Results for crystals of space group Fm-3m that contain oxygen: Debye temperature and lattice parameter a

Calculations with HSE06 in VASP give the Debye temperature and lattice parameter a listed below for 8 crystals of space group Fm-3m that contain oxygen.

```
crystal    elastic Debye temperature (K)   a (Å)
Ba2TiPbO6                         480.57  8.2356
Ba2ZrTiO6                         580.54  8.1620
Sr2YFeO6                          519.19  8.0272
Sr2LuFeO6                         498.19  7.9798
Sr2TiSnO6                         612.28  7.9573
NbAlPb2O6                         486.67  7.8268
Sr2NbAlO6                         665.90  7.7725
Ca2NbAlO6                         752.32  7.6558
```

- Of all crystals listed, Ca2NbAlO6 has the highest Debye temperature (752.32 K), while Ba2TiPbO6 has the lowest (480.57 K).
- As a general tendency, the lattice parameter a is smaller where the Debye temperature is higher.
- The tendency does not hold for every pair. For Ba2ZrTiO6, the Debye temperature is higher than for NbAlPb2O6 (580.54 K and 486.67 K), but the lattice parameter a is larger (8.1620 Å and 7.8268 Å).
- Averaged over the 3 crystals that contain niobium, the Debye temperature is 634.96 K. For the remaining crystals the mean is 538.15 K.

These calculations say nothing about whether each crystal can be made. Some of them exist only on paper.